Below are the basal-plane lattice thermal conductivity at 300 K, volume per atom and minimum optical phonon frequency of 7 crystals that contain sulfur. Each value was computed with PBEsol in the unnamed code.

```
crystal            basal-plane lattice thermal conductivity at 300 K (W/(m K))  volume per atom (Å³)  min. optical phonon at Γ (cm⁻¹)
Ba3SeS2 (P-3m1)                                                            3.9                 32.81                             63.1
Zn2AlCuS4 (I-42m)                                                         15.2                 18.63                             85.7
Cd3TeS2 (P3m1)                                                             4.5                 27.63                             27.9
Hg4Te2SeS (P3m1)                                                           0.5                 30.70                             16.3
Cu2ZnSnS4 (P-42c)                                                         12.2                 19.41                             65.0
Cu3SbS4 (I-42m)                                                            7.7                 18.95                             75.5
CuInS2 (P3m1)                                                              7.8                 20.77                             42.0
```

The minimum optical phonon frequency ranges from 16.3 cm⁻¹ for Hg4Te2SeS to 85.7 cm⁻¹ for Zn2AlCuS4. In most of the table, where the volume per atom is larger, the minimum optical phonon frequency is lower.

Compare Ba3SeS2 (volume per atom 32.81 Å³, minimum optical phonon frequency 63.1 cm⁻¹) with Cd3TeS2 (volume per atom 27.63 Å³, minimum optical phonon frequency 27.9 cm⁻¹). The volume per atom is larger for Ba3SeS2, but the minimum optical phonon frequency is higher, contrary to the tendency. Of the crystals in the table, 4 contain copper. Their mean minimum optical phonon frequency is 67.0 cm⁻¹, against 35.8 cm⁻¹ for the remaining crystals. Calculations of this kind do not show whether all of these crystals can be made. Some of them exist only on paper.